**Computed minimum direct gap and ionisation energy of selected films that contain aluminium**

Below are the minimum direct gap and ionisation energy of 9 films that contain aluminium. None of these values is measured: each was calculated with PBE, using CP2K 2026.2. Each crystal structure was first relaxed with PBEsol, and the calculations were then performed on the relaxed structures.

```json
[
  {"crystal": "AlIn2N3(010)", "crystal structure": "Imm2", "film": "15.2 Å", "minimum direct gap (eV)": 0.7, "ionisation energy (eV)": 5.09},
  {"crystal": "Sc3Al2N5(110)", "crystal structure": "I4/mmm", "film": "8.7 Å", "minimum direct gap (eV)": 0.9, "ionisation energy (eV)": 3.64},
  {"crystal": "Al5Sb2P3(100)", "crystal structure": "I-4m2", "film": "8.1 Å", "minimum direct gap (eV)": 1.0, "ionisation energy (eV)": 5.02},
  {"crystal": "Al2GaInP4(11-20)", "crystal structure": "R3m", "film": "9.8 Å", "minimum direct gap (eV)": 1.3, "ionisation energy (eV)": 5.59},
  {"crystal": "ScAlGaN3(11-20)", "crystal structure": "P3m1", "film": "6.4 Å", "minimum direct gap (eV)": 2.0, "ionisation energy (eV)": 4.63},
  {"crystal": "Al3In2AsP4(100)", "crystal structure": "Imm2", "film": "4.0 Å", "minimum direct gap (eV)": 2.1, "ionisation energy (eV)": 5.93},
  {"crystal": "Al3As2P(11-20)", "crystal structure": "P3m1", "film": "4.0 Å", "minimum direct gap (eV)": 2.2, "ionisation energy (eV)": 5.92},
  {"crystal": "AlGa2N3(010)", "crystal structure": "Imm2", "film": "18.9 Å", "minimum direct gap (eV)": 2.2, "ionisation energy (eV)": 5.85},
  {"crystal": "Al2O3(11-20)", "crystal structure": "R-3", "film": "4.8 Å", "minimum direct gap (eV)": 3.6, "ionisation energy (eV)": 6.95}
]
```

As the ionisation energy becomes higher, the minimum direct gap mostly becomes larger too, with some exceptions. Compare AlIn2N3(010) with ScAlGaN3(11-20): AlIn2N3(010) has the higher ionisation energy (5.09 eV against 4.63 eV) but the smaller minimum direct gap (0.7 eV against 2.0 eV). Al2O3(11-20) has the largest minimum direct gap in the table, at 3.6 eV, whereas the smallest minimum direct gap belongs to AlIn2N3(010), at 0.7 eV.